Below are 8 crystals of space group Pmmm. The volume per atom, formation energy and density in the table come from MACE-MPA-0 calculations run in MACE. The mean atomic mass is given by the composition, so it does not come out of the calculations.

```
crystal     volume per atom (Å³)  mean atomic mass (u)  formation energy (eV/atom)  density (g/cm³)
Hf2GaPt                   18.204                   155                     −0.6798           14.180
Fe5Ni4Pt                  12.004                    71                     −0.0775            9.809
FeCoNi2                   11.211                    58                     −0.0406            8.597
Hf2TiNbSi4                16.484                    76                     −0.4373            7.682
Ti2TaNbO8                 11.488                    41                     −2.9557            5.993
ZrTiSiGe                  17.244                    60                     −0.5089            5.773
YSc2InN4                  12.696                    44                     −1.2907            5.717
MgZnO2                     9.935                    30                     −2.1324            5.085
```

MgZnO2 sits at the low end with a volume per atom of 9.935 Å³, and Hf2GaPt at the high end with 18.204 Å³. There is a tendency for the volume per atom to be larger where the mean atomic mass is higher. Compare Fe5Ni4Pt with ZrTiSiGe: at 71 u against 60 u, the mean atomic mass of Fe5Ni4Pt is higher, while its volume per atom of 12.004 Å³ is smaller than the 17.244 Å³ of ZrTiSiGe.